The values of density and lattice parameter c in the table come from r2SCAN calculations in VASP 6.6.1 on 9 crystals of space group Ama2 that contain tungsten.

| crystal | density (g/cm³) | c (Å) |
|---|---|---|
| AlWMo2 | 11.0 | 7.03 |
| WMo | 14.5 | 7.13 |
| TiW3 | 15.4 | 7.12 |
| TaW2Mo | 16.0 | 7.22 |
| NbW3 | 16.1 | 7.21 |
| W3Mo | 16.7 | 7.14 |
| TaW | 17.5 | 7.32 |
| TaW3 | 18.2 | 7.23 |
| Ta2PtW | 18.4 | 7.20 |

At 18.4 g/cm³, the density of Ta2PtW exceeds that of every other crystal here, and at 11.0 g/cm³, the density of AlWMo2 falls below all the rest. Crystals with a higher density mostly have a larger lattice parameter c as well. One exception involves W3Mo and TaW2Mo. The density of W3Mo is higher (16.7 g/cm³ against 16.0 g/cm³), but its lattice parameter c is smaller (7.14 Å against 7.22 Å). Splitting the table, we find a mean density of 17.5 g/cm³ for the 4 crystals that contain tantalum and of 14.7 g/cm³ for all others.